**Table of shear modulus, transverse speed of sound and lattice parameter a for a set of crystals of space group Fm-3m that contain oxygen**

Using MACE 0.3.16 with MACE-MPA-0, we computed the shear modulus, transverse speed of sound and lattice parameter a for a set of 15 crystals of space group Fm-3m that contain oxygen, listed in the table that follows.

```
crystal,shear modulus (GPa),transverse speed of sound (km/s),a (Å)
Ba6GeSnO2,23.4,2.08,10.8949
Ba2ZrPbO6,66.7,3.09,8.6013
Ba2HfPbO6,72.7,3.00,8.5412
Ba2TiPbO6,72.6,3.20,8.3642
Ba2NbRuO6,66.0,3.12,8.2131
SrNb2PbO6,56.6,2.86,8.2065
KYSn2O6,87.6,3.93,8.1380
Ba2GaOsO6,63.6,2.85,8.1164
Ba2TiRuO6,85.2,3.62,8.0912
Sr2FeRuO6,72.1,3.57,7.9464
Sr2LiReO6,47.9,2.79,7.9357
Ba2TiSiO6,117.3,4.37,7.8427
BaSrGe2O6,111.4,4.16,7.8381
La2AlRuO6,60.4,2.93,7.8002
TiSiPb2O6,88.8,3.25,7.7321
```

Sorting the table by shear modulus shows that the transverse speed of sound mostly increases along with it, in the sense that a higher shear modulus tends to go with a higher transverse speed of sound. An exception to this trend shows up with Ba2HfPbO6 and Ba2NbRuO6. Although Ba2HfPbO6 has the higher shear modulus of the two (72.7 GPa against 66.0 GPa), its transverse speed of sound is lower, at 3.00 km/s against 3.12 km/s. TiSiPb2O6 does not follow the tendency either. Its shear modulus of 88.8 GPa is higher than the 85.2 GPa of Ba2TiRuO6, while its transverse speed of sound of 3.25 km/s is lower than that of Ba2TiRuO6, which is 3.62 km/s. The transverse speed of sound spans from 2.08 km/s for Ba6GeSnO2 up to 4.37 km/s for Ba2TiSiO6. Moving down a group changes the transverse speed of sound in a steady downward way here: Ba2TiPbO6 3.20 km/s, Ba2ZrPbO6 3.09 km/s, Ba2HfPbO6 3.00 km/s.